Worked example with films with (001) faces and their minimum direct gap and electron affinity

In this example we computed the minimum direct gap and electron affinity of 6 films with (001) faces. Every calculation used vdW-DF-C09 and was run in SIESTA. We did not relax the structures in this step. They had already been relaxed with PBEsol.

```json
[
  {"crystal": "HfO2(001)", "crystal structure": "Pbca", "film": "10.1 Å", "minimum direct gap (eV)": 3.4, "electron affinity (eV)": 3.90},
  {"crystal": "SiGeO4(001)", "crystal structure": "P2_1", "film": "7.0 Å", "minimum direct gap (eV)": 3.1, "electron affinity (eV)": 4.91},
  {"crystal": "SrZnO2(001)", "crystal structure": "Pnma", "film": "5.6 Å", "minimum direct gap (eV)": 2.6, "electron affinity (eV)": 2.59},
  {"crystal": "Mg2ZnO3(001)", "crystal structure": "C2/m", "film": "5.7 Å", "minimum direct gap (eV)": 2.4, "electron affinity (eV)": 3.53},
  {"crystal": "TiO2(001)", "crystal structure": "I4_1/amd", "film": "4.8 Å", "minimum direct gap (eV)": 2.2, "electron affinity (eV)": 4.20},
  {"crystal": "Si(001)", "crystal structure": "C2/m", "film": "17.3 Å, H-capped", "minimum direct gap (eV)": 1.0, "electron affinity (eV)": 4.18}
]
```

Sorting the crystals by electron affinity did not put the minimum direct gap in any clear order. The largest minimum direct gap in the table belonged to HfO2(001), with 3.4 eV, and the smallest to Si(001), with 1.0 eV.